## Young's modulus and maximum zone-centre phonon frequency without LO shift across crystals of space group P3m1, as calculated

Using PET-MAD-S 1.6 as implemented in UPET, we computed the Young's modulus and maximum zone-centre phonon frequency without LO shift of 14 crystals of space group P3m1, and the table shows them side by side. Some of the crystals in this list exist only on paper, and calculations of this kind do not reveal which of them can be made.

| crystal | Young's modulus (GPa) | max. phonon at Γ, no LO shift (cm⁻¹) |
|---|---|---|
| HfNbW4C6 | 354.16 | 677 |
| Hf3TiAl2C2 | 264.46 | 621 |
| BeGeAs2 | 114.66 | 525 |
| ZrHfNbN3 | 293.95 | 522 |
| In2PN | 95.22 | 501 |
| AlGa5As2P4 | 112.77 | 467 |
| AlGa4InP6 | 113.07 | 455 |
| Al3As2P | 104.88 | 430 |
| AlGa3Sb2P2 | 92.21 | 427 |
| MgZn2CdS4 | 61.97 | 382 |
| Mg2Hg4Te3S3 | 38.06 | 347 |
| Al2GaSb3 | 67.94 | 323 |
| Ge5Pb3 | 17.49 | 260 |
| Ge2SnPb3 | 45.41 | 203 |

No other crystal in the table reaches the maximum zone-centre phonon frequency without LO shift of HfNbW4C6, 677 cm⁻¹, and none falls below that of Ge2SnPb3, 203 cm⁻¹. In most rows, maximum zone-centre phonon frequency without LO shift and Young's modulus move together: a higher maximum zone-centre phonon frequency without LO shift usually comes with a higher Young's modulus. One pair that goes against it is In2PN and AlGa4InP6. Although In2PN has the higher maximum zone-centre phonon frequency without LO shift, 501 cm⁻¹ compared with 455 cm⁻¹, its Young's modulus of 95.22 GPa is lower than the 113.07 GPa of AlGa4InP6. Among the 3 crystals that contain hafnium, the mean maximum zone-centre phonon frequency without LO shift is 607 cm⁻¹, compared with 393 cm⁻¹ among the others.